## A comparison of densities in crystals of space group P6/mmm

Calculations with LDA in GPAW provided the densities of 17 crystals of space group P6/mmm, which are presented in the following table. The mean atomic mass is determined by the formula of each crystal and is therefore independent of the calculations. The volumes obtained with LDA are as a rule slightly smaller than measured ones. The densities are correspondingly slightly too high.

```
crystal	mean atomic mass (u)	density (g/cm³)
NaC12	12.9	2.329
MgB2	15.3	2.767
TiB2	23.2	4.697
TiNbB4	30.7	5.973
ZrNbB4	37.9	6.744
NbB2	38.2	7.129
HfNbB4	52.4	9.467
HfBe2	65.5	8.690
SrCu5	67.6	7.574
YRu3B2	69.0	9.121
SrZn5	69.1	6.782
LaRu3B2	77.3	9.860
NaIn2	84.2	5.830
CoSn	88.8	9.281
LaPd5	111.8	10.631
NaHg2	141.4	10.671
RbSrAu10	178.6	14.366
```

The density ranges from 2.329 g/cm³ for NaC12 to 14.366 g/cm³ for RbSrAu10. Crystals with a higher density tend to have a higher mean atomic mass as well, although the trend is not without exceptions. An exception is HfNbB4. Its density (9.467 g/cm³) is higher than that of NaIn2 (5.830 g/cm³), yet its mean atomic mass, 52.4 u, is lower than the 84.2 u of NaIn2. The lower density of NaIn2 despite its heavier atoms is explained by the room they occupy: the volume per atom is 23.98 Å³, compared with 9.20 Å³ for HfNbB4. In the sequence TiNbB4 5.973 g/cm³, ZrNbB4 6.744 g/cm³, HfNbB4 9.467 g/cm³, only one element changes, descending one group of the periodic table, and each step raises the density.